### Films with (010) faces: work function and density of states near the Fermi level

Below are the work function and density of states near the Fermi level of 11 films with (010) faces. All values were calculated with HSE06, using the unnamed plane-wave code. Before these calculations, the structures were relaxed with r2SCAN.

```json
[
  {"crystal": "Cd5HgO6(010)", "crystal structure": "C2/m", "film": "15.0 Å", "work function (eV)": 5.1, "DOS within 0.2 eV of the Fermi level (states/eV per atom)": 0.09},
  {"crystal": "WP2(010)", "crystal structure": "C2/m", "film": "4.7 Å", "work function (eV)": 5.0, "DOS within 0.2 eV of the Fermi level (states/eV per atom)": 0.43},
  {"crystal": "MoAs2(010)", "crystal structure": "C2/m", "film": "4.9 Å", "work function (eV)": 4.8, "DOS within 0.2 eV of the Fermi level (states/eV per atom)": 0.41},
  {"crystal": "TiAl5Ru6(010)", "crystal structure": "Cmmm", "film": "6.3 Å", "work function (eV)": 4.8, "DOS within 0.2 eV of the Fermi level (states/eV per atom)": 0.43},
  {"crystal": "Cu2GeTe3(010)", "crystal structure": "Imm2", "film": "12.6 Å", "work function (eV)": 4.7, "DOS within 0.2 eV of the Fermi level (states/eV per atom)": 0.06},
  {"crystal": "AlWO4(010)", "crystal structure": "P2_1/c", "film": "6.8 Å", "work function (eV)": 4.6, "DOS within 0.2 eV of the Fermi level (states/eV per atom)": 0.33},
  {"crystal": "ScWO4(010)", "crystal structure": "Cmmm", "film": "6.9 Å", "work function (eV)": 4.5, "DOS within 0.2 eV of the Fermi level (states/eV per atom)": 0.31},
  {"crystal": "Cu4Pd(010)", "crystal structure": "I4/m", "film": "7.3 Å", "work function (eV)": 4.4, "DOS within 0.2 eV of the Fermi level (states/eV per atom)": 0.21},
  {"crystal": "YWO4(010)", "crystal structure": "Cmmm", "film": "13.8 Å", "work function (eV)": 3.8, "DOS within 0.2 eV of the Fermi level (states/eV per atom)": 0.28},
  {"crystal": "Sc6As2S(010)", "crystal structure": "C2/m", "film": "3.7 Å", "work function (eV)": 2.8, "DOS within 0.2 eV of the Fermi level (states/eV per atom)": 0.76},
  {"crystal": "Ba6NO3F2(010)", "crystal structure": "C2/m", "film": "11.7 Å", "work function (eV)": 2.4, "DOS within 0.2 eV of the Fermi level (states/eV per atom)": 0.30}
]
```

The highest density of states near the Fermi level belongs to Sc6As2S(010) (0.76 states/eV per atom), the lowest density of states near the Fermi level to Cu2GeTe3(010) (0.06 states/eV per atom). The work function does not follow the density of states near the Fermi level in any evident way in this table.